### Computed transverse speed of sound, density, Poisson's ratio and lattice parameter a of crystals with the fcc structure

Given below: transverse speed of sound, density, Poisson's ratio and lattice parameter a of 7 crystals with the fcc structure. All values were calculated with WC, using GPAW.

```
crystal  transverse speed of sound (km/s)  density (g/cm³)  Poisson's ratio  a (Å)
Ru                                   4.00            12.48             0.25  3.775
Rh                                   3.64            12.45             0.26  3.800
Ir                                   3.24            22.57             0.24  3.839
Pd                                   2.16            12.01             0.37  3.889
Pt                                   1.79            21.31             0.39  3.932
Hf                                   1.86            13.63             0.31  4.431
Sc                                   2.78             3.17             0.30  4.552
```

Crystals with a higher Poisson's ratio mostly have a lower transverse speed of sound. Ru and Ir go against this. Ru has the higher Poisson's ratio (0.25 against 0.24), yet its transverse speed of sound is higher: 4.00 km/s against 3.24 km/s. Poisson's ratio: maximum 0.39 (Pt), minimum 0.24 (Ir).